The table lists the maximum shift of a host atom and outward shift of the neighbours of 10 point defects in crystals that contain germanium, all calculated with Tersoff in LAMMPS 22 Jul 2025.

```
crystal  crystal structure                                                                                              defect  max. shift of a host atom (Å)  mean outward shift of neighbours (Å)
Si3Ge2                 R3m                                                          Ge vacancy (site 4 of 4), cell of 29 atoms                          2.583                                −0.661
Si2Ge                 C2/m                                                   Ge-on-Si antisite (site 4 of 4), cell of 24 atoms                          0.035                                 0.030
SiGe                P2_1/m  Si-on-Ge antisite (next to 1 Ge and 3 Si), +2% biaxial strain in the (001) plane, cell of 64 atoms                          0.039                                −0.036
SiGe2                 C2/m                        Ge-on-Si antisite, +0.5% biaxial strain in the (001) plane, cell of 36 atoms                          0.035                                 0.033
Si7Ge5                  Cm                                                          Si vacancy (site 6 of 7), cell of 35 atoms                          0.246                                 0.150
Si5Ge3                C2/c                                                Ge vacancy (next to 1 Ge and 3 Si), cell of 31 atoms                          0.207                                 0.179
Si5Ge2                  Cm                                                  Ge-on-Si antisite (site 2 of 10), cell of 42 atoms                          0.036                                 0.035
Si3Ge                 P3m1                                                         Si vacancy (next to 4 Si), cell of 71 atoms                          2.566                                −0.624
Si3Ge5                  Cm                                                  Si-on-Ge antisite (site 7 of 10), cell of 32 atoms                          0.038                                −0.031
Si3Ge7                 R3m                                                          Ge vacancy (site 5 of 7), cell of 39 atoms                          0.110                                 0.076
```

For these crystals, there is no evident connection between the outward shift of the neighbours and the maximum shift of a host atom.